We calculated median optical transition energy, onset of strong absorption, effective electron mass and refractive index at 193 nm for 8 crystals of two elements. The method was r2SCAN+rVV10, and the program was VASP 6.6.1.

<table>
<tr><th>crystal</th><th>structure</th><th>median optical transition energy (eV)</th><th>onset of absorption above 10 per μm (eV)</th><th>electron mass (mₑ)</th><th>refractive index at 193 nm</th></tr>
<tr><td>PbO</td><td>Pbcm</td><td>5.3</td><td>3.0</td><td>0.3</td><td>1.951</td></tr>
<tr><td>CO2</td><td>Cmce</td><td>10.0</td><td>8.3</td><td>0.7</td><td>1.806</td></tr>
<tr><td>Mg2C3</td><td>Pnnm</td><td>5.1</td><td>3.3</td><td>0.5</td><td>1.223</td></tr>
<tr><td>ZrS2</td><td>CdI2 type</td><td>4.6</td><td>2.0</td><td>0.7</td><td>2.123</td></tr>
<tr><td>PbS</td><td>Cmcm</td><td>3.6</td><td>2.0</td><td>0.2</td><td>1.237</td></tr>
<tr><td>SnSe</td><td>Pnma</td><td>3.1</td><td>1.6</td><td>0.2</td><td>0.972</td></tr>
<tr><td>MoO3</td><td>P2_1/m</td><td>5.9</td><td>3.4</td><td>1.1</td><td>1.565</td></tr>
<tr><td>GeH4</td><td>P2_12_12_1</td><td>8.7</td><td>6.8</td><td>0.5</td><td>2.419</td></tr>
</table>

Crystals with a higher onset of strong absorption mostly have a higher median optical transition energy as well. Mg2C3 and PbO go against the tendency. The onset of strong absorption is higher for Mg2C3, at 3.3 eV against 3.0 eV. Its median optical transition energy is still lower, at 5.1 eV against 5.3 eV. CO2 has the highest onset of strong absorption in the table, at 8.3 eV. SnSe has the lowest, at 1.6 eV.